Calculations with PET-MAD-S 1.6, performed in UPET, provide the outward shift of the neighbours and maximum shift of a host atom of the 14 point defects in crystals that contain silicon gathered in the following table.

| crystal | crystal structure | defect | mean outward shift of neighbours (Å) | max. shift of a host atom (Å) |
|---|---|---|---|---|
| Ir4SiGe3 | R3 | Ir-on-Ge antisite, cell of 32 atoms | −0.01 | 0.45 |
| Mg2SiSnN4 | Ama2 | Si-on-Sn antisite, cell of 32 atoms | −0.26 | 0.29 |
| Si2GeSnC2 | P3m1 | Sn-on-Ge antisite, cell of 24 atoms | 0.13 | 0.13 |
| Y10Si3Ge3 | P-62m | Y vacancy (next to 3 Ge), cell of 31 atoms | 0.12 | 0.20 |
| Si3GeSnC3 | P3m1 | C vacancy (site 1 of 3), −1.5% biaxial strain in the (0001) plane, cell of 31 atoms | −0.27 | 1.31 |
| W3Si5Ge | Fmm2 | W vacancy (next to 1 Ge and 9 Si), cell of 26 atoms | −0.01 | 0.11 |
| Si4GeC3 | Amm2 | Si vacancy (next to 4 C), cell of 47 atoms | 0.38 | 0.41 |
| Si5Ge4C | Imm2 | C-on-Si antisite (next to 2 C), cell of 30 atoms | 0.23 | 0.59 |
| SiGe3 | Imm2 | Si-on-Ge antisite (next to 2 Ge and 2 Si), cell of 32 atoms | −0.04 | 0.04 |
| SiGe | Ama2 | Ge vacancy (next to 3 Ge and 1 Si), cell of 31 atoms | −0.36 | 0.46 |
| Mg2Pd3Si | R-3m | Pd-on-Si antisite, cell of 24 atoms | 0.16 | 0.20 |
| ZrSiS | P4/nmm | Si vacancy, −2.4% biaxial strain in the (001) plane, cell of 23 atoms | −0.08 | 0.08 |
| Co3NiSi8 | I4/mmm | Co vacancy (site 1 of 2), cell of 23 atoms | −0.05 | 0.09 |
| LuRu2Si2 | I4/mmm | Lu vacancy, cell of 24 atoms | 0.00 | 0.02 |

For these crystals, the maximum shift of a host atom and the outward shift of the neighbours appear to vary independently of one another. At one end of the range stands the C vacancy in Si3GeSnC3, with a maximum shift of a host atom of 1.31 Å, and at the other the Lu vacancy in LuRu2Si2, with 0.02 Å.